Point defects in crystals that contain oxygen compared by distance to the site's neighbours and change in volume per atom

This table brings together 10 point defects in crystals that contain oxygen and their distance to the site's neighbours and change in volume per atom. The numbers come from PBEsol calculations run in VASP 6.6.1.

```
crystal    crystal structure                      defect  mean distance to neighbours (Å)  change in volume (%)
MgZnCdO3                  Cm  Fe-doped, cell of 36 atoms                            1.917                  0.32
La5LuO9                   Cm                     11.1% N                            2.456                  0.52
Mg3Zn2O5                R-3m                       20% F                            2.386                 23.98
CoNiO2                  R-3m                       25% F                            2.297                  7.32
Na2SiO3               Cmc2_1                    8.33% Zn                            2.376                  0.22
Al2RuBiO6                 R3                    12.5% Mn                            1.976                  0.27
NiWO4                   P2/c  Pt-doped, cell of 24 atoms                            2.046                  1.92
MgMnO3                   R-3  In-doped, cell of 40 atoms                            2.164                  1.86
KAgO2                   Cmcm                      25% Sr                            2.542                 -3.10
Ta2VO6              P4_2/mnm  Rh-doped, cell of 36 atoms                            2.136                  0.63
```

In this table, the change in volume per atom and the distance to the site's neighbours show no clear relation to each other. Of all the crystals in the table, KAgO2 with 25% Sr has the largest distance to the site's neighbours at 2.542 Å, while Fe-doped MgZnCdO3 has the smallest distance to the site's neighbours at 1.917 Å.